**Maximum atomic spin moment, work function and mean nearest-neighbour distance computed for films with (111) faces that contain cobalt**

For 7 films with (111) faces that contain cobalt, the maximum atomic spin moment, work function and mean nearest-neighbour distance were calculated at the PBE level using GPAW 26.7.0. The results are collected in the following table.

```
crystal      crystal structure                     film  max. spin moment of an atom (μB)  work function (eV)  mean nearest-neighbour distance (Å)
Co3Cu2(111)                  –  10 Å, Cu at the surface                              1.68                 5.0                                2.443
Co3Ru2(111)                  –  10 Å, Ru at the surface                              1.62                 5.2                                2.443
Co(111)                    fcc                   12.2 Å                              1.79                 5.0                                2.450
CoNi(111)                    –   8 Å, Ni at the surface                              1.74                 4.9                                2.469
CoRu(111)                    –   8 Å, Ru at the surface                              1.48                 5.2                                2.495
CoRh(111)                    –   8 Å, Rh at the surface                              1.87                 5.1                                2.495
Co2Ag(111)                   –   7 Å, Co at the surface                              1.94                 4.8                                2.714
```

A larger work function mostly goes with a smaller maximum atomic spin moment in this table. An exception: CoRh(111) has a larger work function than CoNi(111) (5.1 eV and 4.9 eV), but the maximum atomic spin moment of CoRh(111), 1.87 μB, is larger than that of CoNi(111), 1.74 μB. Of all entries, Co2Ag(111) has the largest maximum atomic spin moment (1.94 μB) and CoRu(111) the smallest (1.48 μB).